Crystals that contain zirconium: calculated elastic constant C12, volume per atom and Debye temperature

Using UPET 0.3.1 with PET-OMat-S, we obtained the elastic constant C12, volume per atom and Debye temperature of 14 crystals that contain zirconium, listed below. Unlike the other columns, the mean atomic mass follows from the composition.

| crystal | structure | C12 (GPa) | volume per atom (Å³) | elastic Debye temperature (K) | mean atomic mass (u) |
|---|---|---|---|---|---|
| Cs2ZrZn3F12 | R-3m | 32 | 17.9 | 274 | 43.40 |
| ZrTe | NiAs type | 43 | 24.1 | 325 | 109.41 |
| ZrInCoAu | P4mm | 73 | 18.3 | 169 | 115.49 |
| ZrMn6Al3As3 | P-6m2 | 95 | 14.2 | 518 | 55.89 |
| Zr2TaSiC2 | P3m1 | 105 | 14.4 | 510 | 69.25 |
| Zr2Hf2N3 | R3m | 118 | 13.6 | 426 | 83.06 |
| ZrSi5SnC5 | P3 | 135 | 12.7 | 538 | 34.20 |
| Zr2NbCN2 | P-3m1 | 143 | 12.0 | 654 | 52.56 |
| ZrTi2MnO6 | R3 | 149 | 11.5 | 516 | 33.79 |
| Zr2WMo3N6 | P3m1 | 155 | 10.8 | 673 | 61.52 |
| ZrTiNb2N4 | R3m | 157 | 11.0 | 595 | 47.62 |
| ZrHf3Nb2N6 | P3m1 | 159 | 11.5 | 501 | 74.71 |
| ZrTaNb2N4 | P4mm | 281 | 11.2 | 493 | 64.25 |
| ZrNb2Mo3N6 | P3m1 | 288 | 10.9 | 426 | 54.08 |

The elastic constant C12 and the volume per atom broadly move in opposite directions: where the elastic constant C12 is higher, the volume per atom is mostly smaller. The trend does not hold for ZrTaNb2N4 and Zr2WMo3N6. Although ZrTaNb2N4 has the higher elastic constant C12 (281 GPa versus 155 GPa), its volume per atom of 11.2 Å³ is larger than the 10.8 Å³ of Zr2WMo3N6. The 5 crystals that contain niobium have a mean elastic constant C12 of 206 GPa, compared with 101 GPa for the rest. The elastic constant C12 ranges from 32 GPa for Cs2ZrZn3F12 to 288 GPa for ZrNb2Mo3N6.